### Crystals of space group C2/m: density and formation energy

Calculations with PBEsol, carried out in VASP, provide the density and formation energy of the 15 crystals of space group C2/m listed in the table below.

```
crystal     density (g/cm³)  formation energy (eV/atom)
Hf4CdPt              14.271                      -0.401
Ta3NbN4              13.736                      -1.298
Hf4Cr3N7             11.120                      -1.368
VWGe4                 9.956                      -0.138
Ni3Cu4                9.402                       0.022
SnPb5Se6              8.045                      -0.522
Zn13Co                7.870                      -0.062
Cd3TeS2               6.570                      -0.406
YSc3In2N6             6.075                      -1.241
Ge4Sn                 5.436                       0.029
Li3Co2AgO6            5.178                      -1.323
Mg3SiGe2N6            5.012                      -0.705
Cu2Ag3Cl5             4.918                      -0.403
ZrMo2O8               3.778                      -2.427
LiMnS2                3.584                      -0.911
```

Among these crystals, the formation energy is highest for Ge4Sn (0.029 eV/atom) and lowest for ZrMo2O8 (-2.427 eV/atom). No clear connection between the density and the formation energy can be discerned in these data.